Here we look at 15 crystals that contain aluminium. Their electronic permittivity and band gap, as listed below, are results of calculations with PBEsol, performed in VASP. Only the mean atomic mass is not a calculated quantity here, as it follows from the formula.

| crystal | structure | electronic relative permittivity | mean atomic mass (u) | band gap (eV) |
|---|---|---|---|---|
| TaAlO4 | I-4m2 | 4.5 | 45.3 | 2.3 |
| Al2BSbAs2 | Imm2 | 11.5 | 56.1 | 0.7 |
| LuScAl2O6 | Imm2 | 4.4 | 37.0 | 3.8 |
| K2NaAlH6 | Fm-3m | 3.4 | 13.4 | 2.3 |
| Al6GaBN8 | Pm | 4.8 | 22.2 | 3.7 |
| Al2In2AsP3 | Fmm2 | 10.0 | 56.4 | 1.3 |
| Sr2NbAlO6 | Fm-3m | 4.6 | 39.1 | 3.0 |
| Y2AlInN4 | Pmm2 | 8.4 | 47.0 | 1.3 |
| Al5GaP6 | Pmm2 | 8.7 | 32.5 | 1.4 |
| NaAlO2 | P4_12_12 | 2.6 | 20.5 | 3.6 |
| YAl2Ga2InN6 | P1 | 5.9 | 40.1 | 1.9 |
| AlGaO3 | R-3c | 4.0 | 28.9 | 3.0 |
| Al2BN3 | Cmc2_1 | 4.8 | 17.8 | 4.5 |
| AlHO2 | Pnnm | 3.3 | 15.0 | 6.1 |
| AlNO4 | P3_121 | 3.0 | 17.5 | 5.5 |

The electronic permittivity ranges from 2.6 for NaAlO2 to 11.5 for Al2BSbAs2. When we compare electronic permittivity and mean atomic mass, we find that the two tend to rise together: a higher electronic permittivity mostly goes with a higher mean atomic mass. The tendency does not hold for every pair. Compare Al5GaP6 and TaAlO4: Al5GaP6 has the higher electronic permittivity (8.7 against 4.5), while its mean atomic mass is lower (32.5 u against 45.3 u).

As a rule, the band gaps obtained with PBEsol fall below the measured ones.